For 9 crystals that contain tantalum, the Fermi velocity and density of states near the Fermi level given here were obtained from calculations with PBE, performed in FLEUR. The atomic positions and cell shapes were taken from earlier relaxations carried out with r2SCAN. The mean atomic mass follows from the formula of each compound and is included for reference, not as a calculated result.

| crystal | mean atomic mass (u) | mean Fermi velocity (×10⁵ m/s) | DOS within 0.2 eV of the Fermi level (states/eV per atom) |
|---|---|---|---|
| ZrTaC2 (P4/mmm) | 74 | 7.48 | 0.29 |
| TaNbC2 (P-6m2) | 74 | 5.86 | 0.46 |
| ZrTaSi2 (Pmmm) | 82 | 5.71 | 0.53 |
| ZrTaSi2 (P4/mmm) | 82 | 4.49 | 0.53 |
| TiTaCu2 (Heusler) | 89 | 2.07 | 1.15 |
| TaWC2 (P4/mmm) | 97 | 8.46 | 0.40 |
| HfTaSi2 (R-3m) | 104 | 4.63 | 0.55 |
| TaMo3 (R-3m) | 117 | 7.37 | 0.46 |
| LuYZrTa (Pmm2) | 134 | 2.41 | 1.06 |

Among the crystals in the table, TiTaCu2 has the highest density of states near the Fermi level, at 1.15 states/eV per atom, and ZrTaC2 has the lowest density of states near the Fermi level, at 0.29 states/eV per atom. The table shows a tendency for the density of states near the Fermi level to decrease as the Fermi velocity increases, such that crystals with a higher Fermi velocity mostly have a lower density of states near the Fermi level.

TaWC2 and ZrTaC2 do not follow the tendency. The Fermi velocity is 8.46 ×10⁵ m/s for TaWC2 and 7.48 ×10⁵ m/s for ZrTaC2, so higher for TaWC2, while the density of states near the Fermi level of TaWC2 (0.40 states/eV per atom) is higher than that of ZrTaC2 (0.29 states/eV per atom). On average, the density of states near the Fermi level is 0.38 states/eV per atom for the 3 crystals that contain carbon and 0.71 states/eV per atom for the others.